# Calculated values of density of states near the Fermi level, lattice parameter a and formation energy for crystals of space group P3m1 that contain palladium

The table lists the density of states near the Fermi level, lattice parameter a and formation energy of 9 crystals of space group P3m1 that contain palladium, calculated with r2SCAN in GPAW. The column of mean atomic mass is determined by the formula, not by the calculations.

```
crystal	mean atomic mass (u)	DOS within 0.2 eV of the Fermi level (states/eV per atom)	a (Å)	formation energy (eV/atom)
Pd3Pt2Si3Ge2	93.89	0.385	3.69	-0.18
PdPtAsI	125.83	0.647	3.83	-0.11
CoNiPdSi6	43.62	0.163	3.83	-0.30
PdPtSbI	137.54	0.473	4.08	-0.21
Pd3Pt2Ge2Sn3	121.08	0.465	4.08	-0.19
InCu2Pd2SnBi2	123.93	0.342	4.21	-0.18
CuPdSnBi	124.41	0.365	4.22	-0.16
Au3PdSn	163.21	0.394	4.50	-0.10
InAu3Pd	162.43	0.333	4.51	-0.12
```

Crystals with a higher mean atomic mass tend to have a larger lattice parameter a as well. The trend does not hold for PdPtAsI and Pd3Pt2Ge2Sn3. Although the mean atomic mass of PdPtAsI is higher (125.83 u compared with 121.08 u), its lattice parameter a is smaller, at 3.83 Å against 4.08 Å.

A second exception is found for PdPtSbI and CuPdSnBi. PdPtSbI has the higher mean atomic mass of the two (137.54 u against 124.41 u), yet its lattice parameter a is smaller than that of CuPdSnBi (4.08 Å against 4.22 Å). Values of the lattice parameter a lie between 3.69 Å, for Pd3Pt2Si3Ge2, and 4.51 Å, for InAu3Pd.